Using PET-OMAD-S as implemented in UPET, we computed the density and volume per atom of 14 crystals that contain tellurium. The table below summarizes these values. No calculation is needed for the mean atomic mass, which follows from the formula of each crystal. Calculations of this kind do not show whether all of these crystals can be made, and some of them exist only on paper.

| crystal | structure | density (g/cm³) | volume per atom (Å³) | mean atomic mass (u) |
|---|---|---|---|---|
| Co3Ni3Sn4TeS3 | Cm | 7.781 | 16.0 | 75.1 |
| Nb3Cu2TeS6 | Amm2 | 5.500 | 18.3 | 60.5 |
| Be5CdTe3S3 | P3m1 | 4.523 | 19.5 | 53.0 |
| Sc4Te3Se3 | Pm | 5.759 | 23.1 | 80.0 |
| Zn4Te3Se | Amm2 | 5.649 | 26.6 | 90.4 |
| ZnBeCdTe3 | Cc | 5.690 | 27.7 | 94.9 |
| HgPbTeSe | P4/mmm | 9.023 | 28.3 | 153.6 |
| GaInTe2 | I4/mcm | 6.419 | 28.4 | 109.9 |
| In3SbTe5Se | Cm | 6.714 | 29.3 | 118.3 |
| Mg5Te3Se2 | R3m | 3.626 | 30.3 | 66.2 |
| MgTe2 | P6_3/mmc | 4.826 | 32.1 | 93.2 |
| Hg7Te5SeS | Cm | 7.920 | 32.2 | 153.8 |
| CdHg2Te3 | I-4m2 | 7.188 | 34.5 | 149.4 |
| Ba2TiTe4 | I4/mmm | 5.688 | 34.7 | 119.0 |

The highest density in the table belongs to HgPbTeSe (9.023 g/cm³), and the lowest belongs to Mg5Te3Se2 (3.626 g/cm³). The density and the mean atomic mass largely move together, so a higher density mostly comes with a higher mean atomic mass. The trend does not hold for Co3Ni3Sn4TeS3 and Ba2TiTe4. Although the density of Co3Ni3Sn4TeS3, 7.781 g/cm³, is higher than that of Ba2TiTe4, 5.688 g/cm³, its mean atomic mass is lower, at 75.1 u against 119.0 u. Although the atoms of Ba2TiTe4 are heavier, it is the less dense of the two, because they take up more room, with a volume per atom of 34.7 Å³ against 16.0 Å³ for Co3Ni3Sn4TeS3.